For 12 crystals of space group R-3c, I give the formation energies below. These are calculated values, obtained with PBEsol as implemented in GPAW 26.7.0. Mean atomic masses come from the chemical formulas and are not part of the computed results.

```
crystal    formation energy (eV/atom)  mean atomic mass (u)
Ca3TiNiO6                       -2.63                 29.34
TiZnO3                          -2.39                 32.25
FeCS3                           -0.03                 32.81
Ti3O2                           -2.21                 35.12
InFeO3                          -1.31                 43.73
TaAl5                           -0.19                 52.64
FeSe3C                           0.32                 60.95
TiBiO3                          -2.10                 60.97
Ba4ZrO6                         -2.89                 66.96
Fe2Se3                          -0.33                 69.72
Ba4HfO6                         -2.90                 74.89
Pd2PtBi3                        -0.30                172.48
```

In this table, the formation energy and the mean atomic mass show no clear relation. FeSe3C has the highest formation energy here (0.32 eV/atom), while Ba4HfO6 has the lowest (-2.90 eV/atom).